Point defects in crystals that contain nitrogen compared by maximum shift of a host atom, maximum gap near the Fermi level and defect formation energy

The table lists the maximum shift of a host atom, maximum gap near the Fermi level and defect formation energy of 8 point defects in crystals that contain nitrogen, all calculated with r2SCAN+D4 in the unnamed plane-wave code.

```
crystal     crystal structure                                             defect  max. shift of a host atom (Å)  max. gap near the Fermi level (eV)  defect formation energy (eV)
NaLiAsPN4                 I-4                   O interstitial, cell of 33 atoms                           0.52                                3.33                           0.9
Ga5InN6                  P3m1          N vacancy (site 2 of 6), cell of 47 atoms                           0.21                                1.87                           1.7
Al4PN3                  P-43m                  N-on-P antisite, cell of 64 atoms                           0.27                                0.39                          -3.6
In5BN6                     Cm                   N interstitial, cell of 37 atoms                           0.79                                0.24                           2.1
Ga4P3N                  P-4m2                   P interstitial, cell of 33 atoms                           0.94                                0.53                           1.4
In4PN3                  P-43m                  In interstitial, cell of 33 atoms                           2.14                                0.85                           2.4
AlGa3In2N6               P3m1  Al-on-In antisite (site 2 of 2), cell of 36 atoms                           0.24                                1.09                          -3.6
GaInN2                    R3m                       In vacancy, cell of 27 atoms                           0.20                                0.66                           6.2
```

Sorting by defect formation energy does not put the maximum gap near the Fermi level in any recognisable order.

Each defect is neutral, and the energies count atoms as exchanged with the pure elements.